### Computed minimum direct gaps of crystals that contain sulfur

Using VASP with TPSS, we calculated the minimum direct gaps of 9 crystals that contain sulfur, and the results are collected in the table. Before the calculations, each structure was relaxed with PBE. Only the formula is needed for the mean atomic mass, so it is not a result of the calculations.

| crystal | structure | minimum direct gap (eV) | mean atomic mass (u) |
|---|---|---|---|
| HfS2O6 | Pa-3 | 4.173 | 38 |
| MgZnSeS | Pmm2 | 2.183 | 50 |
| SnS2O6 | Pa-3 | 2.167 | 31 |
| HgSO4 | F-43m | 1.867 | 49 |
| SiSnS4 | P2 | 1.741 | 46 |
| SnS2 | Fd-3m | 1.412 | 61 |
| NaBiSeS | I4_1md | 0.973 | 86 |
| BaTiS3 | Amm2 | 0.891 | 56 |
| SnPb2S3 | P2_1/m | 0.270 | 105 |

Minimum direct gap and mean atomic mass tend to move in opposite directions here: where the minimum direct gap is larger, the mean atomic mass is usually lower. Consider MgZnSeS and SiSnS4. Although the minimum direct gap of MgZnSeS is larger (2.183 eV against 1.741 eV), its mean atomic mass is higher: 50 u against 46 u. HfS2O6 has the largest minimum direct gap in the table, at 4.173 eV, and SnPb2S3 the smallest, at 0.270 eV.